# Computed volume per atom and elastic constant C11 for crystals that contain nitrogen

Using VASP 6.6.1 at the LAK level, I obtained the volume per atom and elastic constant C11 of 8 crystals that contain nitrogen, as listed below.

| crystal | volume per atom (Å³) | C11 (GPa) |
|---|---|---|
| InN (zinc blende) | 16.2 | 158.25 |
| YN (rock salt) | 15.1 | 322.68 |
| YScAlN3 (P3m1) | 11.6 | 375.68 |
| ZrN (rock salt) | 12.4 | 527.33 |
| TiN (rock salt) | 9.8 | 580.89 |
| HfN (rock salt) | 11.8 | 593.19 |
| TaN (rock salt) | 10.9 | 708.51 |
| BN (zinc blende) | 6.0 | 826.24 |

In most cases, the crystal with the higher elastic constant C11 has the smaller volume per atom. The tendency does not hold for ZrN and YScAlN3: although the elastic constant C11 of ZrN (527.33 GPa) is higher than that of YScAlN3 (375.68 GPa), the volume per atom of ZrN (12.4 Å³) is larger than that of YScAlN3 (11.6 Å³). In this table BN has the highest elastic constant C11, 826.24 GPa, and InN the lowest, 158.25 GPa. I find no steady trend in the elastic constant C11 as one element is replaced by the next heavier one in its group: TiN 580.89 GPa, ZrN 527.33 GPa, HfN 593.19 GPa.